Computed density and volume per atom for selected crystals that contain niobium

In the table, 8 crystals that contain niobium appear with their density and volume per atom. Each value was calculated with r2SCAN in VASP 6.6.1.

\begin{tabular}{lrrr}
\hline
crystal & structure & density (g/cm³) & volume per atom (Å³) \\
\hline
NbRu3 & Cu3Au type & 11.0 & 15.0 \\
NbAs & zinc blende & 5.8 & 24.2 \\
Nb3Sn & Fm-3m & 8.8 & 18.7 \\
NbRu & Cmmm & 10.2 & 15.8 \\
NbSb & zinc blende & 5.8 & 30.8 \\
NbC & rock salt & 7.8 & 11.2 \\
NbP & zinc blende & 4.8 & 21.6 \\
NbRu & CsCl type & 10.2 & 15.8 \\
\hline
\end{tabular}

In this set, the density ranged from 4.8 g/cm³ for NbP to 11.0 g/cm³ for NbRu3. As a rule, though not without exceptions, the crystals with the higher density were those with the smaller volume per atom. Comparing NbRu (Cmmm) with NbC gave a counterexample. The density of NbRu (Cmmm), 10.2 g/cm³, was higher than that of NbC, 7.8 g/cm³, whereas its volume per atom, 15.8 Å³, was larger than the 11.2 Å³ found for NbC. For NbRu (Cmmm) the volume per atom was larger than for NbC, but the density was still higher. The mean atomic mass explained this: 96.99 u for NbRu (Cmmm), 52.46 u for NbC. With density equal to mean atomic mass over volume per atom, the heavier atoms gave NbRu (Cmmm) the higher value. For the 3 entries that contain ruthenium, the mean density came to 10.5 g/cm³, whereas the other entries gave 6.6 g/cm³.